Crystals of space group Cm that contain germanium: effective hole mass and band gap

The data set covers 6 crystals of space group Cm that contain germanium. Their effective hole mass and band gap are computed values, from LDA calculations run in SIESTA. Geometry relaxation was done separately with PBEsol, and the resulting structures were used as they stood. Mean atomic masses are included for reference and are derived from the formulae, not from the calculations.

```
crystal     hole mass (mₑ)  band gap (eV)  mean atomic mass (u)
Ge4SnTe5             0.069            0.3                 104.7
Si7Ge5               0.158            0.4                  46.6
Si9Ge                0.204            0.5                  32.5
Si3Ge                0.179            0.5                  39.2
HfSi3Ge2N8           0.688            1.4                  37.1
Hf2Si3GeN8           0.908            1.8                  44.7
```

Of the crystals listed, Ge4SnTe5 has the smallest band gap (0.3 eV) and Hf2Si3GeN8 the largest (1.8 eV). In most cases, the entries with a larger effective hole mass are also those with a larger band gap.